Table of volume per atom and density for crystals of space group R-3m that contain phosphorus

For 18 crystals of space group R-3m that contain phosphorus we computed the volume per atom and density with PBE in VASP 6.6.1, and the results are collected in the table. The mean atomic mass is included for reference and is simply worked out from the formula of each crystal.

```
crystal,volume per atom (Å³),density (g/cm³),mean atomic mass (u)
Ga2P3,17.34,4.449,46.5
CsLi3P2,28.63,2.085,35.9
AlP2,16.00,3.076,29.6
Li3SiP2,23.44,1.309,18.5
PC2,10.35,2.941,18.3
Al2Cd3P4,25.88,3.673,57.2
Al2P3,16.45,2.965,29.4
Sc3BP2,17.26,3.329,34.6
TaCuP2,17.52,7.261,76.6
In3P2,23.08,5.848,81.3
Li3P2,15.17,1.812,16.6
ScAl2P3,16.98,3.127,32.0
Ge4P,22.39,4.770,64.3
BeB3P2,13.35,2.143,17.2
BP,12.73,2.725,20.9
P3N2,10.32,3.892,24.2
GaP2,21.01,3.469,43.9
SnP2,23.77,4.207,60.2
```

Most crystals with a higher mean atomic mass also show a higher density, but this holds as a tendency rather than a rule. An example that breaks the trend is CsLi3P2, which has a higher mean atomic mass than P3N2 (35.9 u and 24.2 u) but a density that is lower (2.085 g/cm³ and 3.892 g/cm³). Although the atoms of CsLi3P2 are heavier, CsLi3P2 is the less dense of the two because they take up more room: 28.63 Å³ per atom against 10.32 Å³ for P3N2.